**The minimum direct gap and surface energy of films that contain sulfur**

The table covers 11 films that contain sulfur. For each one it lists the minimum direct gap and surface energy, as calculated in VASP 6.6.1 with PBEsol.

| crystal | crystal structure | film | minimum direct gap (eV) | surface energy (J/m²) |
|---|---|---|---|---|
| Ag3AsS4(100) | Pmn2_1 | 11.6 Å | 0.9 | 0.316 |
| SnPb4Te3S2(11-20) | R-3m | 8.8 Å | 1.0 | 0.291 |
| AlAgS2(11-20) | P3m1 | 12.2 Å | 1.5 | 0.420 |
| Mg3ZnS4(11-20) | R-3m | 7.3 Å | 1.7 | 0.826 |
| Zn5Te2Se2S(11-20) | R3m | 8.1 Å | 1.8 | 0.295 |
| NaLaS2(110) | I4_1/amd | 6.1 Å | 1.9 | 0.874 |
| Ga4CdAs4S(11-20) | R3m | 4.0 Å | 1.9 | 0.509 |
| LiScS2(11-20) | P-6m2 | 4.3 Å | 2.2 | 0.416 |
| KNa2SbS4(001) | I-42m | 11.7 Å | 2.2 | 0.204 |
| Zn3SeS2(100) | Imm2 | 5.8 Å | 2.3 | 0.510 |
| Zn2CdHgS4(11-20) | P3m1 | 3.9 Å | 2.4 | 0.279 |

Sorting the table by minimum direct gap does not put the surface energy in any recognisable order. If we sort the table by surface energy, NaLaS2(110) comes out on top with 0.874 J/m² and KNa2SbS4(001) at the bottom with 0.204 J/m².